Calculations with r2SCAN in VASP 6.6.1 give the Poisson's ratio, bulk modulus, density and shear modulus shown here. The set holds 8 crystals of space group Fd-3m.

```
crystal  Poisson's ratio  bulk modulus (GPa)  density (g/cm³)  shear modulus (GPa)
ZrS2              0.2241               44.45            3.608                   30
SnTe2             0.3028               24.34            6.144                   11
WS2               0.2333               84.28            7.796                   55
Nb                0.3749              178.03            8.252                   49
NbW               0.3645              245.82           13.703                   73
TiS2              0.2383               53.66            3.151                   34
Co                0.3050              199.61            8.704                   89
MnO2              0.2332              116.12            4.435                   75
```

At the top of the range is Nb, with the highest Poisson's ratio: 0.3749. At the bottom is ZrS2, with 0.2241. Poisson's ratio and density tend to move together. Where the Poisson's ratio is higher, the density is mostly higher. Not every crystal fits. TiS2 has a higher Poisson's ratio than MnO2 (0.2383 against 0.2332), but a lower density (3.151 g/cm³ against 4.435 g/cm³). The 3 crystals that contain sulfur have a mean Poisson's ratio of 0.2319. The others average 0.3161.